For 7 crystals of two elements, the density of states near the Fermi level and Fermi velocity given here were calculated with vdW-DF3-opt2, using Quantum ESPRESSO. The calculations start from structures that had been relaxed beforehand with r2SCAN. The mean atomic mass is included for comparison. It follows from the formula and was not calculated.

| crystal | structure | DOS within 0.2 eV of the Fermi level (states/eV per atom) | mean atomic mass (u) | mean Fermi velocity (×10⁵ m/s) |
|---|---|---|---|---|
| CuPd | CsCl type | 1.0 | 84.98 | 3.1 |
| VS | I4_1md | 0.9 | 41.50 | 2.7 |
| NbS | I4_1md | 0.6 | 62.48 | 4.5 |
| HgS | rock salt | 0.5 | 116.33 | 5.5 |
| TaS | I4_1md | 0.5 | 106.50 | 5.1 |
| GaSb | I-4m2 | 0.4 | 95.74 | 11.7 |
| NbAu2 | P6/mmm | 0.3 | 162.28 | 5.7 |

Where the Fermi velocity is higher, the density of states near the Fermi level is mostly lower. For CuPd (Fermi velocity 3.1 ×10⁵ m/s, density of states near the Fermi level 1.0 states/eV per atom) and VS (Fermi velocity 2.7 ×10⁵ m/s, density of states near the Fermi level 0.9 states/eV per atom), the tendency fails: the higher Fermi velocity belongs to CuPd, yet its density of states near the Fermi level is higher. For VS 0.9 states/eV per atom, NbS 0.6 states/eV per atom, TaS 0.5 states/eV per atom, where a single element moves down its group, the density of states near the Fermi level falls from each crystal to the next.